## Fermi velocity and formation energy of crystals that contain nickel

Below are the Fermi velocity and formation energy of 10 crystals that contain nickel. All values were calculated with r2SCAN using VASP.

```
crystal,structure,mean Fermi velocity (×10⁵ m/s),formation energy (eV/atom)
NiPtIr2,Pmmm,3.215,0.0866
Al2CoNi,P4/mmm,3.982,-0.6167
NiH,rock salt,4.414,-0.0242
ZrNi,CsCl type,4.587,-0.3331
TaAlNiAg,F-43m,4.616,0.0171
AlNi2Au,F-43m,5.536,-0.2520
NiCu2Sn,P-6m2,5.938,0.3420
Mg3Ni,Cu3Au type,7.687,0.0369
InNiBi,half-Heusler,7.799,-0.0390
Zn3Ni,Cu3Au type,9.562,-0.1604
```

The formation energy is highest for NiCu2Sn and lowest for Al2CoNi, with values of 0.3420 eV/atom and -0.6167 eV/atom. Across these crystals, the formation energy does not follow the Fermi velocity in any obvious direction.